Here are 10 crystals that contain calcium with their effective electron mass and volume per atom. The values come from optB88-vdW calculations run in CP2K.

| crystal | electron mass (mₑ) | volume per atom (Å³) |
|---|---|---|
| Ca2CdSnF8 (P4mm) | 0.789 | 15.282 |
| CaH2 (Pnma) | 0.764 | 11.650 |
| Ca2TaBiO6 (I4/m) | 0.608 | 14.326 |
| CaC2 (I4/mmm) | 0.448 | 15.871 |
| CsCaF3 (cubic perovskite) | 0.448 | 18.791 |
| CaSe (rock salt) | 0.394 | 26.003 |
| CaLuScTe2Se2 (P2/m) | 0.379 | 29.157 |
| SrCaZnN2 (Cmcm) | 0.343 | 17.869 |
| Ca2AsBr (P-6m2) | 0.250 | 33.297 |
| Ca6BiSbN2 (Fm-3m) | 0.145 | 23.334 |

The effective electron mass and the volume per atom tend to move in opposite directions here. Where the effective electron mass is larger, the volume per atom is usually smaller. It doesn't hold for CaSe and SrCaZnN2. With 0.394 mₑ against 0.343 mₑ, CaSe has the larger effective electron mass of the two, yet its volume per atom (26.003 Å³) is larger than that of SrCaZnN2 (17.869 Å³).